**Single layers: band gap and mean nearest-neighbour distance**

Using VASP 6.6.1 at the PBEsol level, we calculated the band gap and mean nearest-neighbour distance of 6 single layers. The values are listed below.

```json
[
  {"crystal": "W2MoO6", "band gap (eV)": 1.23, "mean nearest-neighbour distance (Å)": 2.0289},
  {"crystal": "TaNbSb2Te8", "band gap (eV)": 0.00, "mean nearest-neighbour distance (Å)": 2.8601},
  {"crystal": "ZnSiBr6", "band gap (eV)": 2.42, "mean nearest-neighbour distance (Å)": 2.4300},
  {"crystal": "TaPbSe2S2", "band gap (eV)": 0.00, "mean nearest-neighbour distance (Å)": 2.5281},
  {"crystal": "NaGaTe2", "band gap (eV)": 0.00, "mean nearest-neighbour distance (Å)": 2.8914},
  {"crystal": "InBiPBr", "band gap (eV)": 0.00, "mean nearest-neighbour distance (Å)": 2.8071}
]
```

- At the top of the range for mean nearest-neighbour distance is NaGaTe2, with 2.8914 Å. At the bottom is W2MoO6, with 2.0289 Å.
- The mean nearest-neighbour distance and the band gap broadly move in opposite directions. A crystal with a larger mean nearest-neighbour distance will usually have a smaller band gap, though not always.
- ZnSiBr6 and W2MoO6 go against this tendency. The mean nearest-neighbour distance is larger for ZnSiBr6 (2.4300 Å) than for W2MoO6 (2.0289 Å), whereas the band gap of ZnSiBr6, 2.42 eV, is larger than that of W2MoO6, 1.23 eV.